## Calculated density, band gap and mean nearest-neighbour distance for crystals that contain phosphorus

We calculated density, band gap and mean nearest-neighbour distance for 13 crystals that contain phosphorus. The method was r2SCAN and the program was VASP. The results are collected in the table below. Keep in mind that the mean atomic mass is fixed by the formula. It is not an outcome of the calculations.

```
crystal     structure  density (g/cm³)  band gap (eV)  mean nearest-neighbour distance (Å)  mean atomic mass (u)
Pd3P             Pnma            9.893            0.0                                2.321                    88
HfNbPC         P4/mmm            9.030            0.0                                2.430                    79
TaVSi2AsP        P4mm            7.413            0.0                                2.528                    66
SrPd2AsP         I4mm            7.191            0.0                                2.598                    81
Ga4Bi2SbP       I-42m            6.333            0.0                                2.520                   106
In5Sb2P3          R3m            5.150            0.0                                2.626                    91
AlIn5As4P2       Pmm2            5.028            0.7                                2.536                    80
Ga3As2P          P3m1            4.928            1.3                                2.405                    65
LiPSe2             Cc            3.724            1.1                                2.380                    49
Al5InAs3P3         Cm            3.495            1.8                                2.404                    47
Al3InP3N         Pmm2            3.415            1.3                                2.244                    38
Al6PN5           P3m1            3.108            0.0                                1.926                    22
Al4InP5           R3m            2.922            1.4                                2.379                    38
```

The mean nearest-neighbour distance is largest for In5Sb2P3 (2.626 Å) and smallest for Al6PN5 (1.926 Å). Compare the columns for mean atomic mass and mean nearest-neighbour distance. Where the mean atomic mass is higher, the mean nearest-neighbour distance is mostly larger too. Not every pair fits. Compare Pd3P (mean atomic mass 88 u, mean nearest-neighbour distance 2.321 Å) with TaVSi2AsP (mean atomic mass 66 u, mean nearest-neighbour distance 2.528 Å). The mean atomic mass is higher for Pd3P, and yet the mean nearest-neighbour distance is smaller.